## Gap between filled and empty levels, outward shift of the neighbours and maximum shift of a host atom of molybdenum vacancies

Here we have 6 molybdenum vacancies, and the table gives their gap between filled and empty levels, outward shift of the neighbours and maximum shift of a host atom as we calculate them with PBE in GPAW 26.7.0.

| crystal | crystal structure | defect | gap between filled and empty levels (eV) | mean outward shift of neighbours (Å) | max. shift of a host atom (Å) |
|---|---|---|---|---|---|
| WMoO6 | P4/n | Mo vacancy, cell of 31 atoms | 0.000 | 0.1 | 0.184 |
| W2MoSi6 | C222 | Mo vacancy, cell of 35 atoms | 0.000 | -0.1 | 0.119 |
| MoSi2 | P6_222 | Mo vacancy, cell of 26 atoms | 0.000 | -0.1 | 0.117 |
| MoTeS | – | Mo vacancy, sheet, cell of 35 atoms | 0.097 | 0.0 | 0.150 |
| MoS2 | – | Mo vacancy, sheet, cell of 35 atoms | 0.152 | 0.1 | 0.080 |
| WMoS4 | – | Mo vacancy, sheet, cell of 35 atoms | 0.212 | 0.1 | 0.080 |

Gap between filled and empty levels and maximum shift of a host atom tend to pull in opposite directions here: a larger gap between filled and empty levels usually comes with a smaller maximum shift of a host atom. The Mo vacancy in MoTeS breaks this: its gap between filled and empty levels is 0.097 eV against 0.000 eV for the Mo vacancy in MoSi2, so it has the larger gap between filled and empty levels, yet its maximum shift of a host atom of 0.150 Å is larger than the 0.117 Å of the Mo vacancy in MoSi2. Averaging the maximum shift of a host atom over the 3 crystals that contain sulfur gives 0.103 Å. Over the remaining crystals it gives 0.140 Å.